### Calculated distance to the site's neighbours and change in volume per atom of silicon-doped crystals

Here you will find 17 silicon-doped crystals, each with its distance to the site's neighbours and change in volume per atom. None of these values are measured. They come from PBE calculations run in GPAW.

| crystal | crystal structure | defect | mean distance to neighbours (Å) | change in volume (%) |
|---|---|---|---|---|
| Ga4BiSb3 | P-4m2 | Si-doped, cell of 32 atoms | 2.703 | 0.25 |
| AlFe | CsCl type | Si-doped, cell of 32 atoms | 2.397 | -0.65 |
| Y3BePS4 | P-43m | Si-doped, cell of 36 atoms | 2.988 | 0.40 |
| AlGaBiSb | R3m | Si-doped, cell of 28 atoms | 2.475 | -2.58 |
| AlAuO2 | P6_3/mmc | Si-doped, cell of 32 atoms | 1.849 | 0.36 |
| Be2B | antifluorite | Si-doped, cell of 48 atoms | 2.005 | 1.07 |
| InAlN2 | P3m1 | Si-doped, cell of 36 atoms | 1.799 | -2.45 |
| PbF2 | fluorite | Si-doped, cell of 24 atoms | 2.764 | 6.15 |
| Al | fcc | Si-doped, cell of 27 atoms | 2.845 | -0.47 |
| Nb2AlC | P6_3/mmc | Si-doped, −0.75% biaxial strain in the (0001) plane, cell of 32 atoms | 2.957 | -0.77 |
| GaBAs2 | P-4m2 | Si-doped, cell of 32 atoms | 2.439 | 3.03 |
| AlH3 | R-3c | Si-doped, −1.6% biaxial strain in the (0001) plane, cell of 64 atoms | 1.619 | 1.71 |
| Ge | P6_3/mmc | Si-doped, −2% biaxial strain in the (0001) plane, cell of 36 atoms | 2.426 | -0.19 |
| ZnGeO3 | R-3 | Si-doped, cell of 40 atoms | 1.830 | -1.11 |
| AlGaSbAs | P3m1 | Si-doped, cell of 36 atoms | 2.512 | -0.08 |
| AlP | I-4m2 | Si-doped, −0.8% biaxial strain in the (001) plane, cell of 54 atoms | 2.430 | 0.58 |
| NaGe3P3 | Pmc2_1 | Si-doped, cell of 28 atoms | 2.436 | -1.19 |

We see no clear connection between the distance to the site's neighbours and the change in volume per atom of these crystals. The distance to the site's neighbours is almost the same for Si-doped AlFe (2.397 Å) and Si-doped GaBAs2 (2.439 Å), yet the change in volume per atom differs clearly, -0.65 % against 3.03 %.